## Mean nearest-neighbour distance, maximum zone-centre phonon frequency without LO shift, formation energy and shear modulus of crystals that contain aluminium

Each row holds one of 11 crystals that contain aluminium, with its mean nearest-neighbour distance, maximum zone-centre phonon frequency without LO shift, formation energy and shear modulus as calculated by PET-OMAD-S in UPET.

| crystal | mean nearest-neighbour distance (Å) | max. phonon at Γ, no LO shift (cm⁻¹) | formation energy (eV/atom) | shear modulus (GPa) |
|---|---|---|---|---|
| AlIn3Sb4 (P-43m) | 2.735 | 285.3 | -0.0805 | 21.8 |
| AlGa2In3Sb6 (C222) | 2.706 | 295.9 | -0.0866 | 23.2 |
| AlGa4Sb5 (I-4m2) | 2.648 | 326.8 | -0.1222 | 26.7 |
| NaLiAl2Se4 (P4/mmm) | 2.605 | 341.1 | -0.7151 | 34.1 |
| AlGa3InAs5 (R3m) | 2.470 | 357.7 | -0.2940 | 32.7 |
| AlGa4As5 (R3m) | 2.453 | 361.5 | -0.3343 | 37.0 |
| Al2Ga2InAs5 (I-4m2) | 2.478 | 369.0 | -0.3241 | 32.6 |
| Al2InP3 (Imm2) | 2.391 | 432.8 | -0.4428 | 36.5 |
| Zr4AlCdC2 (P-6m2) | 2.480 | 576.2 | -0.6651 | 57.5 |
| AlB2SbP2 (I-4m2) | 2.123 | 642.6 | -0.0375 | 65.6 |
| ScAlGa4N6 (P3m1) | 1.947 | 747.7 | -0.9149 | 79.2 |

AlIn3Sb4 shows the lowest shear modulus (21.8 GPa), while ScAlGa4N6 shows the highest (79.2 GPa). In most cases, a crystal whose maximum zone-centre phonon frequency without LO shift is higher also has a higher shear modulus. Compare Al2Ga2InAs5 with NaLiAl2Se4: Al2Ga2InAs5 has a higher maximum zone-centre phonon frequency without LO shift (369.0 cm⁻¹ against 341.1 cm⁻¹), and still its shear modulus is lower (32.6 GPa against 34.1 GPa). The mean shear modulus is 29.4 GPa among the 5 crystals that contain indium and 50.0 GPa among the others.

These results describe crystals that may or may not be made in practice, and some of them exist only on paper.